Calculated formation energy, transverse speed of sound and Young's modulus for crystals of space group Fm-3m

The table lists formation energy, transverse speed of sound and Young's modulus for 9 crystals of space group Fm-3m. All values were calculated with PET-OMat-S in UPET 0.3.1.

\begin{tabular}{lrrr}
\hline
crystal & formation energy (eV/atom) & transverse speed of sound (km/s) & Young's modulus (GPa) \\
\hline
Au7W & 0.333 & 0.969 & 50 \\
AgPt7 & -0.008 & 1.691 & 154 \\
Pd7W & -0.019 & 2.421 & 198 \\
AgAu7 & -0.028 & 0.773 & 30 \\
Ti6AgAu & -0.091 & 1.906 & 73 \\
Rh7W & -0.104 & 3.254 & 355 \\
TiMo3 & -0.110 & 2.539 & 158 \\
Zn2Ni6C & -0.186 & 3.015 & 202 \\
Rb2WBr6 & -1.214 & 0.994 & 11 \\
\hline
\end{tabular}

The Young's modulus of Rh7W is 355 GPa, the highest here. The Young's modulus of Rb2WBr6 is 11 GPa, the lowest here. A higher Young's modulus mostly goes with a higher transverse speed of sound in this table.

Compare Au7W with Rb2WBr6. Au7W has the higher Young's modulus (50 GPa against 11 GPa), but its transverse speed of sound is lower (0.969 km/s against 0.994 km/s). The mean Young's modulus is 51 GPa over the 3 crystals that contain gold. Over the others it is 180 GPa.